The table lists the elastic constant C11, minimum optical phonon frequency and elastic constant C33 of 9 crystals that contain bromine, which we calculate with PET-MAD-S 1.6+D3(BJ) in UPET 0.3.1.

```json
[
  {"crystal": "WAsBr", "structure": "P6_3mc", "C11 (GPa)": 158.8, "min. optical phonon at Γ (cm⁻¹)": 13, "C33 (GPa)": 48.1},
  {"crystal": "ZnGeBr6", "structure": "R3", "C11 (GPa)": 51.9, "min. optical phonon at Γ (cm⁻¹)": 63, "C33 (GPa)": 26.7},
  {"crystal": "ZnCdAsBr", "structure": "R3m", "C11 (GPa)": 62.5, "min. optical phonon at Γ (cm⁻¹)": 35, "C33 (GPa)": 40.1},
  {"crystal": "LiAsBr4", "structure": "R-3m", "C11 (GPa)": 48.6, "min. optical phonon at Γ (cm⁻¹)": -67, "C33 (GPa)": 74.9},
  {"crystal": "LiLaBr4", "structure": "R-3m", "C11 (GPa)": 65.4, "min. optical phonon at Γ (cm⁻¹)": -153, "C33 (GPa)": 14.6},
  {"crystal": "Cd2BrCl3", "structure": "P3m1", "C11 (GPa)": 57.7, "min. optical phonon at Γ (cm⁻¹)": 23, "C33 (GPa)": 25.3},
  {"crystal": "Rb4TiPtBr12", "structure": "P-3m1", "C11 (GPa)": 37.7, "min. optical phonon at Γ (cm⁻¹)": 15, "C33 (GPa)": 26.4},
  {"crystal": "CuAgBrCl", "structure": "P3m1", "C11 (GPa)": 45.0, "min. optical phonon at Γ (cm⁻¹)": 16, "C33 (GPa)": 71.7},
  {"crystal": "Mg2BrCl3", "structure": "P3m1", "C11 (GPa)": 76.3, "min. optical phonon at Γ (cm⁻¹)": 32, "C33 (GPa)": 30.7}
]
```

Among the crystals, LiAsBr4 reaches the highest elastic constant C33 with 74.9 GPa, while LiLaBr4 shows the lowest elastic constant C33 with 14.6 GPa. We find no clear connection between the elastic constant C33 and the elastic constant C11 here.

Each negative frequency in the table represents an imaginary phonon frequency. Its presence tells us that the structure, in this form, is not stable.